Change in volume per atom, distance to the site's neighbours and maximum gap near the Fermi level calculated for point defects in crystals that contain zinc

The table summarizes the change in volume per atom, distance to the site's neighbours and maximum gap near the Fermi level computed for 9 point defects in crystals that contain zinc, using the PBE method as implemented in VASP 6.6.1.

| crystal | crystal structure | defect | change in volume (%) | mean distance to neighbours (Å) | max. gap near the Fermi level (eV) |
|---|---|---|---|---|---|
| MgZn4O5 | I-4m2 | 10% Cl | 7.23 | 2.4464 | 1.03 |
| MgZnO2 | P3m1 | Br-doped, cell of 32 atoms | 6.27 | 2.4731 | 1.27 |
| Zn5Se2S3 | Cm | 20% Ga | 5.02 | 2.4885 | 0.91 |
| ZnO | zinc blende | S-doped, cell of 32 atoms | 3.10 | 2.2700 | 0.63 |
| ZnHgS2 | Cm | Cd-doped, cell of 36 atoms | -0.18 | 2.5873 | 0.64 |
| ZnSnO2 | Pm | 6.25% N | -1.19 | 2.0652 | 0.28 |
| Zn5Te3Se2 | I-4m2 | As-doped, cell of 30 atoms | -1.60 | 2.4356 | 0.87 |
| MgZnF4 | P-42_1m | Li-doped, cell of 24 atoms | -1.93 | 2.0759 | 5.28 |
| ZnS | zinc blende | O-doped, cell of 32 atoms | -2.90 | 2.0762 | 1.68 |

A clear connection between change in volume per atom and maximum gap near the Fermi level cannot be established from these data. When the crystals are divided according to whether they contain magnesium, mean maximum gaps near the Fermi level of 2.53 eV (for the 3 that do) and 0.83 eV (for the others) are obtained.